### Calculated volume per atom, bulk modulus, Young's modulus and minimum optical phonon frequency of crystals of space group Amm2 that contain phosphorus

Below are the volume per atom, bulk modulus, Young's modulus and minimum optical phonon frequency of 9 crystals of space group Amm2 that contain phosphorus. All values come from calculations with SevenNet-l3i5 in SevenNet.

```
crystal     volume per atom (Å³)  bulk modulus (GPa)  Young's modulus (GPa)  min. optical phonon at Γ (cm⁻¹)
In3AuAs3P                  27.63                  50                     52                            25.60
In4SbP3                    28.93                  46                     64                            42.61
Ga4SbP3                    22.76                  61                     85                            63.12
Al4As3P                    22.72                  72                     85                            74.67
Li4Fe3MoP4                 14.18                  73                     87                            77.82
Al4AsP3                    21.39                  82                    100                            86.45
TaNb2P3                    16.04                 192                    308                           106.15
B4BiP3                     13.66                 133                    237                           121.68
B4AsP3                     12.32                 131                    167                           136.28
```

Of all entries, B4AsP3 shows the highest minimum optical phonon frequency and In3AuAs3P the lowest, with 136.28 cm⁻¹ and 25.60 cm⁻¹ respectively. Where the volume per atom is larger, the minimum optical phonon frequency is usually lower. Compare In4SbP3 and In3AuAs3P. Although the volume per atom of In4SbP3 is larger (28.93 Å³ against 27.63 Å³), its minimum optical phonon frequency (42.61 cm⁻¹) is higher than the 25.60 cm⁻¹ of In3AuAs3P.